## Mean nearest-neighbour distance and density of states near the Fermi level in a set of crystals of two elements

Below are the mean nearest-neighbour distance and density of states near the Fermi level of 17 crystals of two elements. We calculated them with AM05, using VASP 6.6.1. Mean atomic mass comes from the chemical formula alone. No calculation was needed for it.

```
crystal	structure	mean atomic mass (u)	mean nearest-neighbour distance (Å)	DOS within 0.2 eV of the Fermi level (states/eV per atom)
SiC	Pm	20.05	1.736	0.208
LiMg7	P-6m2	22.13	3.118	0.386
Al3Ag	Cmmm	47.20	2.825	0.355
CaGa2	R-3m	59.84	2.784	0.491
ScGa3	Cu3Au type	63.53	2.862	0.432
WS3	ReO3 type	70.00	2.319	0.625
ScAg	CsCl type	76.41	2.934	0.874
CoPd	R-3m	82.68	2.603	1.096
CaSn3	Cu3Au type	99.05	3.318	0.299
AgMo	P4/nmm	101.91	2.666	0.757
WSe3	ReO3 type	105.19	2.445	0.686
WAs2	C2/m	111.23	2.531	0.372
Ga2Au	CdI2 type	112.14	2.676	0.289
TiIr	CsCl type	120.04	2.666	1.697
AgPt	R-3m	151.48	2.770	0.388
InAu2	I4/mmm	169.59	2.821	0.325
LiPt7	Fm-3m	171.56	2.733	1.053
```

There is no clear link between mean atomic mass and density of states near the Fermi level in this table. The density of states near the Fermi level ranges from 0.208 states/eV per atom for SiC to 1.697 states/eV per atom for TiIr. Compare InAu2 and LiPt7. The mean atomic mass is nearly equal, 169.59 u against 171.56 u, but the density of states near the Fermi level is not: 0.325 states/eV per atom for InAu2, 1.053 states/eV per atom for LiPt7.